# Calculated elastic constant C12 and elastic constant C11 of crystals of three elements

The table lists the elastic constant C12 and elastic constant C11 of 10 crystals of three elements, as calculated with PBE+D3(BJ) in VASP 6.6.1.

| crystal | structure | C12 (GPa) | C11 (GPa) |
|---|---|---|---|
| K3HI2 | P4/mmm | 10.97 | 20.5 |
| Al4SeS3 | P3m1 | 28.32 | 107.0 |
| HfTiS4 | P-3m1 | 28.25 | 148.6 |
| Sn3Se4S2 | R3 | 29.76 | 109.3 |
| Li2MgO2 | P-3m1 | 66.52 | 248.6 |
| BiSbI6 | P312 | 8.06 | 26.0 |
| B4PN3 | P-6m2 | 208.07 | 615.0 |
| ZrTi2S6 | P-3m1 | 25.60 | 138.7 |
| NiICl | R3m | 23.54 | 79.5 |
| Zn2BrCl3 | P3m1 | 31.26 | 72.0 |

At the top of the range in elastic constant C12 stands B4PN3 with 208.07 GPa. At the bottom stands BiSbI6 with 8.06 GPa. Where the elastic constant C12 is higher, the elastic constant C11 is usually higher too. Not all crystals follow this pattern. For Zn2BrCl3, the elastic constant C12 is 31.26 GPa and thus higher than the 25.60 GPa of ZrTi2S6, while the elastic constant C11 of Zn2BrCl3 (72.0 GPa) is lower than that of ZrTi2S6 (138.7 GPa).